The calculations cover 10 films with (100) faces. They were run with PET-OMat-S in UPET 0.3.1. The table collects the resulting mean nearest-neighbour distance and surface energy.

```
crystal,crystal structure,film,mean nearest-neighbour distance (Å),surface energy (J/m²)
Ca2Au2Pb(100),P4/mbm,7.9 Å,3.02,0.7
Lu2InPd2(100),P4/mbm,11.3 Å,2.83,1.2
Al4GaSb5(100),Imm2,4.3 Å,2.64,0.4
Ni4WMo(100),C2/m,7.6 Å,2.53,2.5
ZrTiCoSi2(100),I-4m2,7.6 Å,2.47,1.9
GaAlAs2(100),Pmn2_1,4.1 Å,2.42,0.5
CuSe2(100),Pnnm,12.4 Å,2.41,0.4
NiRuSi2(100),P2_1,9.1 Å,2.34,2.3
In2O3(100),Pbcn,4.0 Å,2.13,1.1
TiRuO4(100),Cmmm,9.7 Å,1.92,1.0
```

In this table, knowing the surface energy of a crystal tells us little about its mean nearest-neighbour distance.